Calculated with PBEsol in CP2K, the formation energy, bulk modulus, shear modulus and elastic constant C11 of 17 crystals that contain calcium are collected in the table below.

```
crystal	structure	formation energy (eV/atom)	bulk modulus (GPa)	shear modulus (GPa)	C11 (GPa)
Ca3La3Cd2	R-3m	-0.0725	27	9.44	46
Ca3Ga	Fm-3m	-0.1099	25	12.24	33
CaRu4Sb12	Im-3	-0.1976	96	41.42	180
Ca3La3CdPb	R-3m	-0.2105	30	16.95	53
Ca3La3Pb2	R-3m	-0.3527	33	21.90	68
CaIn3	Cu3Au type	-0.3566	43	22.75	67
CaLiH3	cubic perovskite	-0.5455	51	57.20	138
CaAuAs	half-Heusler	-0.7275	70	21.36	99
Ca6AuSiN2	Fm-3m	-0.7500	60	39.31	114
Ca6SiGeN2	Fm-3m	-0.7583	59	41.55	110
CaAuSb	half-Heusler	-0.8159	65	32.36	104
Ca6SiBiN2	Fm-3m	-0.8887	59	45.76	118
Ca3ZnO	Pm-3m	-1.2386	49	31.54	77
BaSr2CaSb2O	I4mm	-1.5768	36	23.41	81
CaGeO3	cubic perovskite	-2.2178	171	120.20	312
CaCl2	fluorite	-2.4876	42	14.19	93
CaTaNO2	P4/mmm	-2.4907	211	126.79	453
```

The highest bulk modulus in the table belongs to CaTaNO2 (211 GPa), the lowest to Ca3Ga (25 GPa). Elastic constant C11 and bulk modulus tend to rise together here: a higher bulk modulus mostly comes with a higher elastic constant C11. Compared with CaLiH3, CaAuAs has the higher bulk modulus (70 GPa against 51 GPa), yet its elastic constant C11, at 99 GPa against 138 GPa, is lower. Of the crystals in the table, 4 contain oxygen. Their mean bulk modulus is 117 GPa, while the remaining ones average 51 GPa.